**Computed minimum direct gap and volume per atom for crystals that contain hydrogen**

Using the unnamed code at the r2SCAN level, I obtained the minimum direct gap and volume per atom of 18 crystals that contain hydrogen, as listed below. I did not calculate the mean atomic mass. It is fixed by the chemical formula alone.

| crystal | structure | mean atomic mass (u) | minimum direct gap (eV) | volume per atom (Å³) |
|---|---|---|---|---|
| HC2N3 | Cmc2_1 | 11.2 | 5.4 | 5.8 |
| AlHO2 | Pnma | 15.0 | 6.6 | 7.4 |
| LiV2HO6 | R3 | 20.6 | 2.7 | 8.6 |
| MoSnH2O6 | R-3 | 31.3 | 2.2 | 8.8 |
| LaH3 | Fm-3m | 35.5 | 0.3 | 10.8 |
| Na2H6SeSO10 | P1 | 16.2 | 4.8 | 11.1 |
| KLuCdH6 | P3m1 | 36.9 | 1.9 | 11.1 |
| ZnH4SeN2 | P2_1 | 22.0 | 3.0 | 11.3 |
| MgHgH3F | Amm2 | 41.2 | 1.0 | 12.0 |
| NaH | rock salt | 12.0 | 5.3 | 13.8 |
| CdHClO | P6_3mc | 41.2 | 3.1 | 15.1 |
| BaCaH4 | Pmn2_1 | 30.2 | 3.6 | 15.2 |
| Sr2CaGa3Si3H3 | R3 | 42.6 | 1.3 | 18.2 |
| Sr2CaGa3Ge3H3 | R3 | 53.8 | 1.1 | 18.6 |
| Cs2PtH3F3 | Fmm2 | 57.9 | 3.3 | 19.4 |
| Ba2H3S6N | P-62m | 40.3 | 0.9 | 21.9 |
| Ba2H3Se6N | P-62m | 63.8 | 0.7 | 24.7 |
| GeP2H5CI3 | Amm2 | 44.4 | 1.5 | 25.8 |

The mean atomic mass and the minimum direct gap tend to move in opposite directions: where the mean atomic mass is higher, the minimum direct gap is mostly smaller. One counterexample is Cs2PtH3F3 compared with LaH3. Its mean atomic mass is higher (57.9 u versus 35.5 u), while its minimum direct gap is larger (3.3 eV versus 0.3 eV). The 5 crystals that contain oxygen have a mean minimum direct gap of 3.9 eV. For the others the mean is 2.3 eV.